Below, 9 crystals with the zinc-blende structure are listed together with their mean nearest-neighbour distance, density of states near the Fermi level and Fermi velocity. All values were obtained from calculations with r2SCAN in VASP 6.6.1.

```
crystal  mean nearest-neighbour distance (Å)  DOS within 0.2 eV of the Fermi level (states/eV per atom)  mean Fermi velocity (×10⁵ m/s)
HfN                                     2.11                                                       0.30                            7.85
ZrN                                     2.15                                                       0.33                            6.94
RhGe                                    2.36                                                       0.37                            8.84
TiN                                     1.98                                                       0.39                            5.48
BiP                                     2.80                                                       0.40                            5.30
TiAs                                    2.48                                                       0.89                            3.10
NbP                                     2.41                                                       1.05                            3.10
TiSb                                    2.70                                                       1.24                            2.36
CsSb                                    3.79                                                       5.35                            0.62
```

Values of mean nearest-neighbour distance extend from 1.98 Å, calculated for TiN, up to 3.79 Å, calculated for CsSb. A higher density of states near the Fermi level is in general accompanied by a larger mean nearest-neighbour distance.

An exception is formed by TiN and ZrN: TiN has the higher density of states near the Fermi level (0.39 states/eV per atom against 0.33 states/eV per atom), yet its mean nearest-neighbour distance is smaller (1.98 Å against 2.15 Å). Likewise, NbP is found to have a higher density of states near the Fermi level than BiP, 1.05 states/eV per atom as opposed to 0.40 states/eV per atom, while its mean nearest-neighbour distance is nevertheless smaller, with 2.41 Å for NbP and 2.80 Å for BiP.